Listed here are 8 crystals of space group I4/mmm together with their minimum direct gap, density and mean nearest-neighbour distance. The values were computed with rSCAN in GPAW. Mean atomic masses follow from the formulas alone and are not part of the computed results.

```
crystal  mean atomic mass (u)  minimum direct gap (eV)  density (g/cm³)  mean nearest-neighbour distance (Å)
MgC2                       16                    3.836            2.194                                1.562
BaC2                       54                    2.585            3.853                                1.836
Li2CN2                     11                    4.016            1.526                                1.563
SrCu2S2                    56                    1.470            5.195                                2.543
BaCu2S2                    66                    0.694            5.670                                2.572
CaCu2S2                    46                    1.393            4.598                                2.521
SrC2                       37                    2.772            3.251                                1.759
Cu2PbS2                    80                    0.387            7.391                                2.544
```

In general, the density is lower where the minimum direct gap is larger. One departure from this concerns SrCu2S2 and CaCu2S2. Although the minimum direct gap of SrCu2S2 is larger, at 1.470 eV against 1.393 eV, its density is higher, at 5.195 g/cm³ against 4.598 g/cm³. The largest minimum direct gap in the table is that of Li2CN2, at 4.016 eV, and the smallest is that of Cu2PbS2, at 0.387 eV.